The elastic constant C11 and Young's modulus of 19 crystals of four elements were calculated with PBEsol. The program was the unnamed code. The results are in the table. Note the mean atomic mass column. It is taken from the formula, not from the calculations.

| crystal | C11 (GPa) | mean atomic mass (u) | Young's modulus (GPa) |
|---|---|---|---|
| Ca3MgC4N8 (R-3m) | 111 | 19.04 | 60 |
| Sc2GaInO6 (P-6m2) | 272 | 37.04 | 173 |
| LiMg2InS4 (I-42m) | 59 | 37.33 | 46 |
| Zr2VCN2 (P3m1) | 470 | 45.57 | 415 |
| SrHfTi2O6 (P4/mmm) | 347 | 45.78 | 178 |
| AlGaInP3 (P3m1) | 140 | 50.74 | 107 |
| ZrNb2CN2 (P3m1) | 515 | 52.84 | 429 |
| K2ZrSb2S6 (P-3) | 73 | 55.03 | 45 |
| AlWCN (P3m1) | 354 | 59.21 | 185 |
| NaLaHf2O6 (P4/mmm) | 336 | 61.49 | 220 |
| Al5AgWMo (P4/mmm) | 248 | 65.32 | 236 |
| Al3NiCuPt (P4mm) | 190 | 66.38 | 149 |
| ZrTiCo2As2 (P-4m2) | 298 | 67.80 | 236 |
| Hf2TiMoN4 (I4/mmm) | 620 | 69.60 | 395 |
| NbAlCoRh (P4mm) | 355 | 70.43 | 269 |
| VWSi2Ge2 (P4/mmm) | 322 | 72.70 | 363 |
| ZnCu2GeTe4 (I-42m) | 77 | 96.94 | 63 |
| TiTaNbRu3 (P4mm) | 408 | 104.16 | 246 |
| Ag2HgSiTe4 (I-42m) | 61 | 119.35 | 40 |

The Young's modulus ranges from 40 GPa for Ag2HgSiTe4 to 429 GPa for ZrNb2CN2. Sort the crystals by elastic constant C11. The Young's modulus then mostly grows as well. So a higher elastic constant C11 tends to mean a higher Young's modulus. The trend has exceptions. One is SrHfTi2O6. Its elastic constant C11 is 347 GPa, above the 248 GPa of Al5AgWMo. But its Young's modulus, 178 GPa, is lower than the 236 GPa of Al5AgWMo.